### A table of volume per atom and density for crystals that contain niobium

Each row is one of 8 crystals that contain niobium, and the columns give its volume per atom and density as calculated with r2SCAN using VASP.

```
crystal      structure  volume per atom (Å³)  density (g/cm³)
TiTa2Nb2C5        R-3m                  11.0             9.89
Hf2Nb2Mo2C5         Cm                  12.3             9.78
Zr3HfNb4N8       P-6m2                  11.2             8.64
Nb2CN             R-3m                  11.1             7.94
TiNb             P-6m2                  17.9             6.53
NbAl9W2            P-1                  15.2             6.42
LiNb4O5F        P4/mmm                  12.8             5.62
NbPO5             C2/c                  12.7             3.81
```

Start with the extremes: the volume per atom is largest for TiNb, at 17.9 Å³, and smallest for TiTa2Nb2C5, at 11.0 Å³. Crystals with a higher density mostly have a smaller volume per atom. NbPO5 and TiNb break the rule: TiNb has a higher density (6.53 g/cm³ against 3.81 g/cm³) and still a larger volume per atom (17.9 Å³ against 12.7 Å³). Why is TiNb denser than NbPO5 when its atoms take up more room? Density is mean atomic mass divided by volume per atom, and the mean atomic mass of TiNb is 70.4 u, compared with 29.1 u for NbPO5. That explains it.